Calculations with PBE in Quantum ESPRESSO give the minimum direct gap, ionisation energy and electron affinity for each of the 6 films with (110) faces in the table. The geometry of each crystal was taken from a previous relaxation with r2SCAN.

```
crystal       crystal structure              film  minimum direct gap (eV)  ionisation energy (eV)  electron affinity (eV)
InN(110)            zinc blende            10.6 Å                      0.4                    5.14                    4.74
InAs(110)           zinc blende            10.8 Å                      0.6                    4.82                    4.18
Si3Ge(110)                 Cmcm  12.7 Å, H-capped                      1.0                    4.65                    3.74
ScN(110)            zinc blende             5.1 Å                      1.5                    3.43                    2.34
Nb2O5(110)                 C2/m            11.0 Å                      2.5                    6.64                    4.24
Cs2SiF6(110)              Fm-3m            12.5 Å                      6.4                    7.71                    1.31
```

Crystals with a larger minimum direct gap tend to have a smaller electron affinity, though not without exception. An exception can be seen in Nb2O5(110) and Si3Ge(110). With a minimum direct gap of 2.5 eV against 1.0 eV, Nb2O5(110) has the larger minimum direct gap, and still its electron affinity is larger: 4.24 eV against 3.74 eV for Si3Ge(110). Of the crystals in the table, InN(110) has the largest electron affinity (4.74 eV) and Cs2SiF6(110) has the smallest electron affinity (1.31 eV).